Calculated density, Debye temperature and volume per atom for crystals that contain oxygen

Using SevenNet 0.13.0 with SevenNet-0, the density, Debye temperature and volume per atom were calculated for 12 crystals that contain oxygen. The table below shows what came out. Unlike the other columns, the mean atomic mass needs no calculation of this kind. We can work it out from the formula alone.

| crystal | structure | density (g/cm³) | mean atomic mass (u) | elastic Debye temperature (K) | volume per atom (Å³) |
|---|---|---|---|---|---|
| MgNiO2 | P3m1 | 5.024 | 28.75 | 595.7 | 9.5 |
| KLaZr2O6 | Pmm2 | 5.125 | 45.64 | 457.0 | 14.8 |
| Ba3Mg2CdB3O9F3 | R3 | 4.392 | 38.40 | 327.0 | 14.5 |
| Ge2SnO6 | C2 | 4.262 | 40.00 | 261.2 | 15.6 |
| Sn4Bi3SbO14 | R-3m | 7.839 | 65.80 | 400.7 | 13.9 |
| Al2Ga2SiO8 | Cm | 4.317 | 26.88 | 673.5 | 10.3 |
| ZrHfTiSiO8 | P2 | 5.322 | 39.47 | 431.5 | 12.3 |
| Ca6Ge2SO | Fm-3m | 2.899 | 43.38 | 323.6 | 24.8 |
| Ti4SN4O | Cm | 2.852 | 29.56 | 336.0 | 17.2 |
| AlIn3O6 | R32 | 6.436 | 46.74 | 449.9 | 12.1 |
| Ge3Se4O2 | P1 | 4.218 | 62.86 | 193.9 | 24.7 |
| In2FeO4 | spinel | 6.163 | 49.93 | 358.8 | 13.5 |

Among these crystals, the Debye temperature is highest for Al2Ga2SiO8, where it reaches 673.5 K. It is lowest for Ge3Se4O2, at 193.9 K. Comparing any two crystals in the table, the one with the larger volume per atom will usually have the lower Debye temperature. This is a general pattern rather than a rule without exceptions. One exception is given by KLaZr2O6 and In2FeO4, with values of volume per atom of 14.8 Å³ and 13.5 Å³ and values of Debye temperature of 457.0 K and 358.8 K. Here the crystal with the larger volume per atom, KLaZr2O6, has the higher Debye temperature. It helps to compare groups. Among the 3 crystals that contain germanium, the Debye temperature averages 259.6 K, whereas the remaining crystals average 447.8 K.

We should add that whether every one of these crystals can be made is not something these calculations reveal. Some of them are only on paper.